### Maximum zone-centre phonon frequency without LO shift, minimum optical phonon frequency, mean nearest-neighbour distance and density for a set of crystals of three elements

The table lists maximum zone-centre phonon frequency without LO shift, minimum optical phonon frequency, mean nearest-neighbour distance and density for 10 crystals of three elements. All values were calculated with rev-vdW-DF2 in CP2K.

```
crystal            max. phonon at Γ, no LO shift (cm⁻¹)  min. optical phonon at Γ (cm⁻¹)  mean nearest-neighbour distance (Å)  density (g/cm³)
ReSeS (R3m)                                      359.28                              155                                2.449            8.788
Cs3RbBr4 (Im-3m)                                  96.65                               35                                3.688            4.319
ZrSnS4 (P2/m)                                    319.71                               28                                2.580            4.093
GaPt2Bi (Pmmn)                                   220.26                              -74                                2.639           13.560
B2AsN (P-4m2)                                    836.06                              315                                1.789            4.742
Sc3TlC (Pm-3m)                                   442.07                              119                                2.452            6.278
Zn2TeS (R3m)                                     290.31                               59                                2.435            4.888
GePb4C3 (Amm2)                                   455.83                               37                                2.415            8.366
BaPd2P2 (P4/mmm)                                 297.05                               87                                2.664            6.542
BaPd2Sb2 (P4/mmm)                                174.71                               25                                2.939            7.427
```

A higher maximum zone-centre phonon frequency without LO shift mostly goes with a higher minimum optical phonon frequency here. Compare ZrSnS4 (maximum zone-centre phonon frequency without LO shift 319.71 cm⁻¹, minimum optical phonon frequency 28 cm⁻¹) with Zn2TeS (maximum zone-centre phonon frequency without LO shift 290.31 cm⁻¹, minimum optical phonon frequency 59 cm⁻¹). ZrSnS4 has the higher maximum zone-centre phonon frequency without LO shift, yet the lower minimum optical phonon frequency.

A negative entry in the frequency table stands for an imaginary frequency, which shows that this form of the structure is not stable.